Crystals of space group Fm-3m: density of states near the Fermi level and minimum optical phonon frequency

Listed below are density of states near the Fermi level and minimum optical phonon frequency of 10 crystals of space group Fm-3m. All values were calculated with PBEsol using the unnamed plane-wave code.

```
crystal    DOS within 0.2 eV of the Fermi level (states/eV per atom)  min. optical phonon at Γ (cm⁻¹)
InAu6Sn                                                         0.33                             34.4
Cs2AgPdF6                                                       0.39                           -163.9
TiZn3                                                           0.47                            160.1
VMo3                                                            0.53                            224.5
TiRh7                                                           0.85                            123.0
Nb3Mo                                                           1.05                            191.9
TiPd7                                                           1.11                             41.7
AgPt7                                                           1.31                             90.4
Hf3Sn                                                           1.56                             90.5
Ni7Au                                                           1.68                            104.7
```

At the ends of the minimum optical phonon frequency range stand Cs2AgPdF6, with -163.9 cm⁻¹, and VMo3, with 224.5 cm⁻¹. The table shows no clear tendency connecting minimum optical phonon frequency with density of states near the Fermi level. The table lists some phonon frequencies as negative. These are imaginary frequencies and show that this form of the structure is not stable.